## Computed mean nearest-neighbour distance and density for crystals that contain aluminium

Listed below are 8 crystals that contain aluminium with their mean nearest-neighbour distance and density, all calculated with PBE+D3(BJ) using Quantum ESPRESSO.

```
crystal,structure,mean nearest-neighbour distance (Å),density (g/cm³)
Al2PCl,Pmn2_1,2.252,2.06
Al3B5N8,Pm,1.528,2.63
AlP3N4,Pmm2,1.727,3.22
AlHO2,Pnnm,1.387,3.56
AlB5As6,P-62m,1.994,3.94
AlGaSbP,P3m1,2.440,4.28
AlBAs2,R3m,2.181,4.29
AlIn3N4,Pmm2,1.988,6.24
```

The largest mean nearest-neighbour distance in the table belongs to AlGaSbP, at 2.440 Å, and the smallest to AlHO2, at 1.387 Å. Within this table, the density cannot be read from the mean nearest-neighbour distance. With a mean nearest-neighbour distance of 1.994 Å, AlB5As6 is close to AlIn3N4 at 1.988 Å. The density of AlB5As6, 3.94 g/cm³, differs clearly from the 6.24 g/cm³ of AlIn3N4.